# Transverse speed of sound, density and shear modulus in a set of crystals that contain rubidium

The following table contains calculated values: the transverse speed of sound, density and shear modulus of 13 crystals that contain rubidium, obtained with r2SCAN in VASP. The mean atomic mass follows from the formula and is therefore not a calculated result.

| crystal | transverse speed of sound (km/s) | mean atomic mass (u) | density (g/cm³) | shear modulus (GPa) |
|---|---|---|---|---|
| RbAu (CsCl type) | 1.2 | 141.2 | 6.8 | 9 |
| CsRbPtI6 (F-43m) | 1.1 | 130.5 | 5.2 | 6 |
| Rb2WI6 (Fm-3m) | 1.1 | 124.0 | 5.0 | 6 |
| RbCl (rock salt) | 1.7 | 60.5 | 2.8 | 8 |
| Rb2NbBiO6 (Fm-3m) | 4.0 | 56.9 | 6.7 | 107 |
| Rb2TaNbO6 (Fm-3m) | 4.4 | 54.1 | 6.8 | 133 |
| Rb2ZrCl6 (Fm-3m) | 1.6 | 52.8 | 3.0 | 8 |
| RbIO3 (R3m) | 1.9 | 52.1 | 4.7 | 17 |
| Rb2TiCl6 (Fm-3m) | 1.7 | 47.9 | 2.9 | 8 |
| Rb2PtH6 (Fm-3m) | 1.4 | 41.3 | 4.0 | 8 |
| RbMnF3 (cubic perovskite) | 2.8 | 39.5 | 4.3 | 35 |
| RbCaF3 (cubic perovskite) | 3.0 | 36.5 | 3.4 | 30 |
| RbClO3 (R3m) | 1.9 | 33.8 | 3.3 | 12 |

On the whole, the crystals with the higher shear modulus are also those with the higher transverse speed of sound. RbAu and RbCl form an exception: with shear modulus values of 9 GPa and 8 GPa, the transverse speed of sound of RbAu (1.2 km/s) is lower than that of RbCl (1.7 km/s).